### Calculated values: transverse speed of sound, effective hole mass and volume per atom of crystals that contain oxygen

Here are transverse speed of sound, effective hole mass and volume per atom of 9 crystals that contain oxygen. Every number comes from a PBE calculation in VASP 6.6.1. Volumes from PBE tend to come out a little large, which makes the densities a little low.

| crystal | structure | transverse speed of sound (km/s) | hole mass (mₑ) | volume per atom (Å³) |
|---|---|---|---|---|
| Al2O3 | R-3 | 5.84 | 1.97 | 9.209 |
| SiGeO4 | Cmmm | 5.53 | 1.32 | 8.867 |
| Hf2SiGeO8 | Cmmm | 4.00 | 1.76 | 10.795 |
| SnO2 | Pa-3 | 3.69 | 2.73 | 11.549 |
| LuAl2BiO6 | R3 | 3.33 | 1.61 | 10.874 |
| TaSbO5 | Pm | 3.17 | 2.06 | 14.125 |
| MgPdO2 | Pmna | 2.53 | 1.94 | 12.392 |
| Sr4Sb2O | I4/mmm | 2.44 | 0.27 | 31.147 |
| Ba4SeO3 | Pm-3m | 2.38 | 1.20 | 26.383 |

There is an inverse tendency between volume per atom and transverse speed of sound. Where the volume per atom is larger, the transverse speed of sound is mostly lower. Al2O3 and SiGeO4 do not fit the tendency. The volume per atom of Al2O3 is larger (9.209 Å³ against 8.867 Å³), while its transverse speed of sound is higher (5.84 km/s against 5.53 km/s). The highest transverse speed of sound in the table belongs to Al2O3 (5.84 km/s), the lowest to Ba4SeO3 (2.38 km/s).